# On the maximum zone-centre phonon frequency without LO shift and shear modulus of crystals of space group P2_1/c

We calculated the maximum zone-centre phonon frequency without LO shift and shear modulus of 12 crystals of space group P2_1/c with PET-OMAD-S, using UPET 0.3.1, and the results are given below.

```
crystal    max. phonon at Γ, no LO shift (cm⁻¹)  shear modulus (GPa)
PdPtTe4                                   170.5                   20
Pt5Te4                                    211.7                   35
SrMgTe4                                   232.0                   12
WSe3                                      285.4                   25
LiScTe4                                   286.5                   17
MgBeTe4                                   299.4                   31
MgBeSe4                                   333.5                   42
TaInSe2S2                                 341.1                   40
Pt5S4                                     378.7                   59
Pt2SiGe                                   384.8                   58
MgBeS4                                    476.1                   50
OsP4                                      504.3                  101
```

The lowest maximum zone-centre phonon frequency without LO shift in the table belonged to PdPtTe4 (170.5 cm⁻¹), the highest to OsP4 (504.3 cm⁻¹). On the whole, the maximum zone-centre phonon frequency without LO shift rose with the shear modulus, though not in every case. A counterexample was Pt5Te4 compared with LiScTe4. Its shear modulus of 35 GPa exceeded the 17 GPa of LiScTe4, but its maximum zone-centre phonon frequency without LO shift of 211.7 cm⁻¹ was lower than the 286.5 cm⁻¹ of LiScTe4.